### Poisson's ratio, formation energy and longitudinal speed of sound of crystals of space group Pm

The Poisson's ratio, formation energy and longitudinal speed of sound of 15 crystals of space group Pm were calculated with PET-MAD-S 1.6, using UPET 0.3.1, and are collected in the table.

| crystal | Poisson's ratio | formation energy (eV/atom) | longitudinal speed of sound (km/s) |
|---|---|---|---|
| B5Sb3As8 | 0.25 | 0.222 | 3.2 |
| TiW2MoGe8 | 0.22 | -0.087 | 5.4 |
| Si7SnC8 | 0.19 | -0.135 | 10.4 |
| GaIn2Sb2As | 0.28 | -0.260 | 3.8 |
| Cu3AgSb4S8 | 0.28 | -0.319 | 3.7 |
| Si3CN4 | 0.20 | -0.493 | 9.7 |
| Hf2V2Si3Ge | 0.25 | -0.527 | 5.7 |
| InCuSeS | 0.34 | -0.602 | 4.2 |
| ZrTa3Si4 | 0.26 | -0.604 | 5.8 |
| PdPtIr2Si4 | 0.26 | -0.711 | 5.3 |
| ZrNb3Si4 | 0.25 | -0.742 | 7.1 |
| Zr3NbSi2Ge2 | 0.24 | -0.809 | 6.0 |
| Zn4TeSeS2 | 0.30 | -0.837 | 4.5 |
| Hf3Pt4Si | 0.39 | -1.010 | 3.7 |
| TiNb2MoS8 | 0.17 | -1.055 | 6.1 |

Among the entries, the highest formation energy belongs to B5Sb3As8, at 0.222 eV/atom, and the lowest to TiNb2MoS8, at -1.055 eV/atom. Sorting the crystals by formation energy does not produce any clear ordering in Poisson's ratio. For the 3 crystals that contain antimony, the formation energy averages -0.119 eV/atom. The other crystals average -0.634 eV/atom.